# Crystals of space group Immm: band gaps

Using VASP with HSE06, we calculated the band gaps of 8 crystals of space group Immm. The table summarises these values. The crystal structures used here had been relaxed beforehand with r2SCAN. We should keep in mind that the mean atomic mass comes from the formula alone, not from the calculations.

| crystal | mean atomic mass (u) | band gap (eV) |
|---|---|---|
| InTe | 121 | 0.00 |
| Mg3Cd2O5 | 38 | 2.81 |
| ZrHf2TiO8 | 52 | 4.19 |
| InSb | 118 | 0.00 |
| Mg3Zn2O5 | 28 | 4.49 |
| Ag3SF2 | 66 | 0.00 |
| Mg3Hg2O5 | 55 | 0.76 |
| Sc2TeS2 | 56 | 1.60 |

There is a general tendency for the band gap to be smaller in crystals whose mean atomic mass is higher. An exception appears with ZrHf2TiO8 and Mg3Cd2O5. The band gap of ZrHf2TiO8 is larger (4.19 eV, against 2.81 eV for Mg3Cd2O5), even though ZrHf2TiO8 has the higher mean atomic mass (52 u, against 38 u). Averaged over the 4 crystals that contain oxygen, the band gap is 3.06 eV, compared with 0.40 eV for the remaining crystals.